### Formation energy and net spin moment per atom of crystals that contain palladium: calculated values

This table gives calculated values of the formation energy and net spin moment per atom for 12 crystals that contain palladium. The calculations used PBE and were carried out in GPAW.

```
crystal	formation energy (eV/atom)	net moment per atom (μB)
MnCoPdPt (Pmm2)	-0.143	0.00
MnFePd (I4mm)	0.045	0.00
NiAu2Pd2Pt3 (Fmm2)	0.059	0.21
InFePd6 (P4/mmm)	-0.263	0.54
FeAuPd6 (P4/mmm)	-0.087	0.61
MnNi5Pd6 (P4/mmm)	0.011	0.80
Co3Ni2Pd5 (P3m1)	0.074	0.85
MnFePdPt5 (Amm2)	-0.253	1.09
FeCoNiPd (P31m)	0.039	1.38
MnFeCo3Pd3 (P4mm)	-0.034	1.58
Fe4NiPd2Pt (C2/m)	-0.096	1.64
FePd (P4/mmm)	-0.059	1.65
```

Among the crystals in the table, 8 contain iron. Their mean net spin moment per atom is 1.06 μB, compared with 0.47 μB for the remainder. The net spin moment per atom does not follow the formation energy in any recognizable way across the crystals listed.